**Calculated c-axis product of resistivity and mean free path, Drude plasma energy and lattice parameter a of crystals of space group P4/mmm that contain carbon**

The table lists the c-axis product of resistivity and mean free path, Drude plasma energy and lattice parameter a of 8 crystals of space group P4/mmm that contain carbon, calculated with PBE in Quantum ESPRESSO. Not all of the crystals considered here are known to be obtainable, since calculations of this kind cannot decide the question, and some exist only on paper.

| crystal | c-axis product of resistivity and mean free path (×10⁻¹⁶ Ω m²) | Drude plasma energy (eV) | a (Å) |
|---|---|---|---|
| NbSiCN | 6.3 | 8.04 | 3.11 |
| TiNbCN | 6.7 | 7.06 | 3.10 |
| TiTaCN | 7.0 | 7.48 | 3.09 |
| HfNbCN | 7.3 | 7.27 | 3.18 |
| ZrVC2 | 7.8 | 4.53 | 3.17 |
| TiNbC2 | 9.4 | 5.86 | 3.13 |
| HfTiCN | 9.9 | 5.84 | 3.14 |
| Zr2CN | 10.8 | 6.00 | 3.29 |

The lattice parameter a ranges from 3.09 Å for TiTaCN to 3.29 Å for Zr2CN. The c-axis product of resistivity and mean free path and the lattice parameter a mostly rise together: crystals with a larger c-axis product of resistivity and mean free path usually show a larger lattice parameter a. The tendency does not hold for TiTaCN and NbSiCN. Although TiTaCN has a larger c-axis product of resistivity and mean free path (7.0 ×10⁻¹⁶ Ω m², compared with 6.3 ×10⁻¹⁶ Ω m²), its lattice parameter a is smaller: 3.09 Å against 3.11 Å.